### Table of effective hole mass, bulk modulus and elastic constant C44, crystals that contain oxygen

The following table contains the effective hole mass, bulk modulus and elastic constant C44 of 7 crystals that contain oxygen. All values are calculated, using r2SCAN in the unnamed plane-wave code.

```
crystal     structure  hole mass (mₑ)  bulk modulus (GPa)  C44 (GPa)
LuGa2InO6       P-3m1            2.51               194.4      108.4
SrMnSO6          P312            2.26               131.9       50.6
HfO2           rutile            2.07               227.2      109.4
SiO2           rutile            1.25               310.4      257.0
Ba3Hf2PbO9     P4/mmm            0.63               154.8       86.4
Cu4SO           P-43m            0.44                95.7        1.5
BaSr3Sb2O        I4mm            0.30                39.7       23.1
```

Crystals with a higher elastic constant C44 tend to have a higher bulk modulus as well. BaSr3Sb2O and Cu4SO run against this tendency. BaSr3Sb2O has the higher elastic constant C44 of the two (23.1 GPa against 1.5 GPa), yet its bulk modulus is lower (39.7 GPa against 95.7 GPa).